This entry collects the effective hole mass and band gap of 12 crystals of space group P3m1. The values are results of LDA calculations performed with GPAW with local orbitals. Structural relaxation preceded these calculations and was carried out with rev-vdW-DF2. The values of mean atomic mass are taken from the formula of each crystal and were not calculated.

| crystal | mean atomic mass (u) | hole mass (mₑ) | band gap (eV) |
|---|---|---|---|
| Zn2PbTe3 | 120.1 | 0.406 | 0.724 |
| GeBi3SbTe7 | 142.9 | 0.074 | 0.334 |
| Zn2SnTe3 | 105.4 | 0.350 | 0.474 |
| AlGe2BiS5 | 60.2 | 0.549 | 0.424 |
| InGe2BiS5 | 69.9 | 0.824 | 0.677 |
| ZnPbNCl | 80.5 | 1.135 | 1.219 |
| SnPbSeS | 109.2 | 0.196 | 0.636 |
| GeBiSb3S7 | 72.6 | 0.342 | 0.345 |
| YGe2SbSe5 | 83.4 | 0.812 | 0.663 |
| W4Se7S | 110.0 | 1.062 | 0.800 |
| ScGe2BiS5 | 62.2 | 1.024 | 0.815 |
| InGe2SbSe5 | 86.3 | 0.357 | 0.485 |

A tendency is apparent: the band gap is mostly larger in those crystals where the effective hole mass is larger. An exception is found in AlGe2BiS5 and SnPbSeS. The effective hole mass of AlGe2BiS5 is larger (0.549 mₑ against 0.196 mₑ), but its band gap, at 0.424 eV, is smaller than that of SnPbSeS, at 0.636 eV.

Another departure concerns YGe2SbSe5 and Zn2PbTe3. Although YGe2SbSe5 possesses the larger effective hole mass of the two, 0.812 mₑ as opposed to 0.406 mₑ, its band gap of 0.663 eV is smaller than that of Zn2PbTe3, which is 0.724 eV. Taking separately the 3 crystals that contain lead, one obtains a mean band gap of 0.860 eV. The remaining crystals give 0.557 eV. The values of band gap lie between 0.334 eV, found for GeBi3SbTe7, and 1.219 eV, found for ZnPbNCl.